The values of band gaps shown here for 13 crystals with the zinc-blende structure come from PBEsol+SOC calculations carried out in Elk 10.4.9. The crystal structures were relaxed beforehand with PBE. No calculation is needed for the mean atomic mass, which is fixed by the chemical formula.

| crystal | band gap (eV) | mean atomic mass (u) |
|---|---|---|
| AlN | 3.175 | 20.5 |
| AlP | 1.472 | 29.0 |
| GaN | 1.495 | 41.9 |
| GaP | 1.452 | 50.3 |
| SiGe | 0.469 | 50.4 |
| AlAs | 1.293 | 51.0 |
| TiGe | 0.171 | 60.2 |
| InN | 0.000 | 64.4 |
| GaAs | 0.000 | 72.3 |
| InAs | 0.000 | 94.9 |
| GeSn | 0.000 | 95.7 |
| GePb | 0.000 | 139.9 |
| SnPb | 0.000 | 163.0 |

- Replacing one element by the one below it in its group gives the series AlN 3.175 eV, GaN 1.495 eV, InN 0.000 eV, and the band gap drops each time.
- A larger band gap tends to go with a lower mean atomic mass, although not in every case.
- Comparing GaN and AlP shows an exception. The band gap is larger for GaN (1.495 eV) than for AlP (1.472 eV). The mean atomic mass, however, is higher for GaN (41.9 u) than for AlP (29.0 u).
- Averaged over the 3 entries that contain aluminium, the band gap comes to 1.980 eV, against 0.359 eV for the remaining crystals.